### Worked example: density, lattice parameter c and band gap of crystals of space group Pmm2 that contain tin

Here we look at 6 crystals of space group Pmm2 that contain tin. Their density, lattice parameter c and band gap, given in the table, come from calculations with revTPSS carried out in VASP. The mean atomic mass in the table is not a result of the calculations but follows directly from the formula.

| crystal | density (g/cm³) | c (Å) | band gap (eV) | mean atomic mass (u) |
|---|---|---|---|---|
| MgCdSnO3 | 4.834 | 4.9255 | 0.6 | 50.6 |
| ZnCdSnO3 | 5.528 | 4.9304 | 0.4 | 57.4 |
| Si4Ge3Sn | 4.069 | 5.6707 | 0.3 | 56.1 |
| SiGeSn2 | 5.119 | 6.0854 | 0.0 | 84.5 |
| CdCuSnO3 | 5.333 | 4.9535 | 0.0 | 57.1 |
| TiSnSeO2 | 5.362 | 4.5279 | 0.0 | 55.5 |

As a rule, though not without exceptions, a larger lattice parameter c goes together with a higher mean atomic mass in this table. One exception is Si4Ge3Sn compared with ZnCdSnO3. Its lattice parameter c of 5.6707 Å exceeds the 4.9304 Å of ZnCdSnO3, while its mean atomic mass of 56.1 u is lower than the 57.4 u of ZnCdSnO3.